### Point defects in crystals that contain cobalt: calculated maximum atomic spin moment, distance to the site's neighbours and change in volume per atom

Using the unnamed code at the PBEsol level, we calculated the maximum atomic spin moment, distance to the site's neighbours and change in volume per atom of 16 point defects in crystals that contain cobalt. The results are tabulated below.

```
crystal       crystal structure                                                               defect  max. spin moment of an atom (μB)  mean distance to neighbours (Å)  change in volume (%)
FeCo2Ge                 Heusler                                           Sb-doped, cell of 32 atoms                              2.80                            2.527                  1.75
FeCo5                     P-6m2                                                               20% Ni                              2.16                            2.454                  0.14
Ba3SrCo4O12                  Pm                                                             12.5% Fe                              1.80                            1.853                  0.18
Al4Co3Ni2Ru3               P2/m                                                             16.7% Pd                              0.81                            2.521                  1.71
Co2NiMo2                 I4/mmm                                           Ga-doped, cell of 25 atoms                              1.02                            2.598                  0.93
Co2Si                      Pnma                                           Cu-doped, cell of 24 atoms                              0.37                            2.515                  0.87
CoF2                   P4_2/mnm  Cu-doped, −1.6% biaxial strain in the (001) plane, cell of 24 atoms                              2.60                            2.076                  0.18
MnCoGe2                  P6/mmm                                           Ir-doped, cell of 36 atoms                              1.86                            2.546                  1.61
GaFeCo2                 Heusler                                           Ir-doped, cell of 32 atoms                              2.80                            2.516                  1.57
TaAlCo2                 Heusler                                           Zr-doped, cell of 32 atoms                              0.96                            2.610                  0.73
CoNiCu4                    R-3m                                           Pd-doped, cell of 24 atoms                              1.48                            2.467                  2.12
MnGaCo2                 Heusler                                           Fe-doped, cell of 32 atoms                              2.65                            2.428                  0.01
Fe3Co5Pd2                  P3m1                                                             11.1% Cu                              2.72                            2.551                 −0.04
Co                          hcp                                                             4.17% Ge                              1.62                            2.485                  0.83
Co4Pd3                     C2/m                                                             16.7% Cu                              1.83                            2.614                 −1.91
Co3PtSi4                     R3                                                               25% Ni                              0.32                            2.586                 −0.31
```

For Al4Co3Ni2Ru3 with 16.7% Pd, the distance to the site's neighbours is 2.521 Å and the maximum atomic spin moment 0.81 μB. For Fe3Co5Pd2 with 11.1% Cu, the figures are 2.551 Å and 2.72 μB, so a similar distance to the site's neighbours comes with a clearly different maximum atomic spin moment. The maximum atomic spin moment does not appear to follow the distance to the site's neighbours in any consistent way here. For the 4 entries that contain iron, the mean maximum atomic spin moment comes to 2.62 μB. For all other entries it is 1.44 μB.